Data for crystals of space group P-4m2: formation energy and volume per atom

The table below lists the formation energy and volume per atom of 7 crystals of space group P-4m2, as calculated with PBEsol in GPAW. The mean atomic mass is determined by the formula alone and does not come from the calculations.

| crystal | mean atomic mass (u) | formation energy (eV/atom) | volume per atom (Å³) |
|---|---|---|---|
| Hf2SiGeTe2 | 119 | -0.755 | 20.98 |
| InAuSe2 | 117 | -0.252 | 27.17 |
| SiGeSnPb | 107 | 0.222 | 28.99 |
| YTaGa3Ag3 | 100 | -0.143 | 17.88 |
| Al2WMo5 | 90 | -0.213 | 14.96 |
| Pd2NCl | 66 | 0.185 | 14.98 |
| Zr2SiGeS2 | 58 | -1.319 | 16.88 |

For most entries, a higher mean atomic mass is accompanied by a larger volume per atom. Hf2SiGeTe2 and SiGeSnPb run against this tendency. Although Hf2SiGeTe2 has the higher mean atomic mass (119 u, compared with 107 u for SiGeSnPb), its volume per atom of 20.98 Å³ is smaller than the 28.99 Å³ of SiGeSnPb. Another deviation is observed for Al2WMo5 relative to Zr2SiGeS2. The mean atomic mass of Al2WMo5 is higher (90 u versus 58 u), whereas the volume per atom of Al2WMo5, at 14.96 Å³, is smaller than that of Zr2SiGeS2, at 16.88 Å³.